**Crystals of the Cu3Au type, with density and lattice parameter a**

We calculated the density and lattice parameter a of 9 crystals of the Cu3Au type with BLYP+D3(BJ), using VASP. The table collects the results. The column with the mean atomic mass needs no calculation. The formula fixes it.

| crystal | mean atomic mass (u) | density (g/cm³) | a (Å) |
|---|---|---|---|
| Hf3Au | 183.1 | 15.4 | 4.287 |
| Fe3W | 87.8 | 12.6 | 3.594 |
| Cd3Ir | 132.4 | 12.2 | 4.157 |
| CoPd3 | 94.5 | 11.2 | 3.826 |
| Tc3Mo | 96.7 | 11.0 | 3.879 |
| HfH3 | 45.4 | 10.6 | 3.048 |
| CdCu3 | 75.8 | 9.5 | 3.749 |
| ScAl3 | 31.5 | 3.2 | 4.012 |
| SrMg3 | 40.1 | 2.4 | 4.801 |

- The density ranges from 2.4 g/cm³ for SrMg3 up to 15.4 g/cm³ for Hf3Au.
- Crystals with a higher density mostly have a higher mean atomic mass too.
- Tc3Mo and Fe3W are one counterexample. The density of Fe3W (12.6 g/cm³) is higher than that of Tc3Mo (11.0 g/cm³), but the mean atomic mass of Fe3W (87.8 u) is lower than that of Tc3Mo (96.7 u).
- Heavier atoms would raise the density of Tc3Mo, but they are spread out more, 14.6 Å³ per atom against 11.6 Å³ for Fe3W. Since density is mean atomic mass over volume per atom, Tc3Mo ends up the less dense crystal.